Results for crystals of space group Cm that contain palladium: lattice parameter a and formation energy

We calculated lattice parameter a and formation energy for 9 crystals of space group Cm that contain palladium. All values come from PBE calculations carried out in the unnamed plane-wave code.

```
crystal      a (Å)  formation energy (eV/atom)
Fe4NiPd3B8   8.125                      −0.209
NiAgAuPd     9.379                       0.060
NiCuAgPd     8.760                       0.102
Pd5Pt3Si8   12.160                      −0.597
GaNiAgPd     8.932                      −0.149
ZnNiAgPd     8.831                      −0.076
Fe4Ni3PdB8   7.987                      −0.278
Co5Pd3Si8   11.930                      −0.526
MnFe4Pd11    8.723                      −0.092
```

The lattice parameter a and the formation energy vary largely independently of one another across the table. The 6 crystals that contain nickel have a mean lattice parameter a of 8.669 Å, compared with 10.938 Å for the others.